Calculated extinction coefficient at 589 nm and formation energy for crystals of 5 elements

The table gives extinction coefficient at 589 nm and formation energy of 13 crystals of 5 elements. These are calculated values, obtained with PBEsol in GPAW 26.7.0. The mean atomic mass is not a calculated result. It follows from the formula.

```json
[
  {"crystal": "Al3GaTe2Se2S2 (P1)", "mean atomic mass (u)": 63, "extinction coefficient at 589 nm": 0.1, "formation energy (eV/atom)": -0.7038},
  {"crystal": "AlGaTeSeS (Cc)", "mean atomic mass (u)": 67, "extinction coefficient at 589 nm": 0.1, "formation energy (eV/atom)": -0.6386},
  {"crystal": "Al3B3SbP2N3 (P31m)", "mean atomic mass (u)": 28, "extinction coefficient at 589 nm": 0.1, "formation energy (eV/atom)": -0.6040},
  {"crystal": "AlGa3Te2Se2S2 (P1)", "mean atomic mass (u)": 71, "extinction coefficient at 589 nm": 0.2, "formation energy (eV/atom)": -0.5903},
  {"crystal": "MgCuAgSiSe4 (I-4)", "mean atomic mass (u)": 67, "extinction coefficient at 589 nm": 0.6, "formation energy (eV/atom)": -0.4904},
  {"crystal": "Zn2Cu4SiGeSe8 (Amm2)", "mean atomic mass (u)": 70, "extinction coefficient at 589 nm": 0.8, "formation energy (eV/atom)": -0.3576},
  {"crystal": "Zn2Cu4GeSnSe8 (Amm2)", "mean atomic mass (u)": 76, "extinction coefficient at 589 nm": 0.8, "formation energy (eV/atom)": -0.3478},
  {"crystal": "ZnCuAgSiSe4 (I-4)", "mean atomic mass (u)": 73, "extinction coefficient at 589 nm": 0.7, "formation energy (eV/atom)": -0.3408},
  {"crystal": "Cu2HgGeTeS3 (Cm)", "mean atomic mass (u)": 78, "extinction coefficient at 589 nm": 1.2, "formation energy (eV/atom)": -0.2621},
  {"crystal": "CuAgHgSiSe4 (I-4)", "mean atomic mass (u)": 89, "extinction coefficient at 589 nm": 1.0, "formation energy (eV/atom)": -0.2581},
  {"crystal": "Ag2HgSnSe2S2 (C2)", "mean atomic mass (u)": 95, "extinction coefficient at 589 nm": 1.0, "formation energy (eV/atom)": -0.2281},
  {"crystal": "Cu2HgGeTe2S2 (Fmm2)", "mean atomic mass (u)": 90, "extinction coefficient at 589 nm": 1.3, "formation energy (eV/atom)": -0.1792},
  {"crystal": "Cu2HgGeTe3S (Cm)", "mean atomic mass (u)": 102, "extinction coefficient at 589 nm": 1.3, "formation energy (eV/atom)": -0.1445}
]
```

Mean extinction coefficient at 589 nm: 0.1 for the 4 crystals that contain aluminium, 1.0 for the rest. In most cases, a higher extinction coefficient at 589 nm goes with a higher formation energy. Compare Zn2Cu4SiGeSe8 and ZnCuAgSiSe4. Extinction coefficient at 589 nm: 0.8 and 0.7. Formation energy: -0.3576 eV/atom and -0.3408 eV/atom. So Zn2Cu4SiGeSe8 has the higher extinction coefficient at 589 nm but the lower formation energy.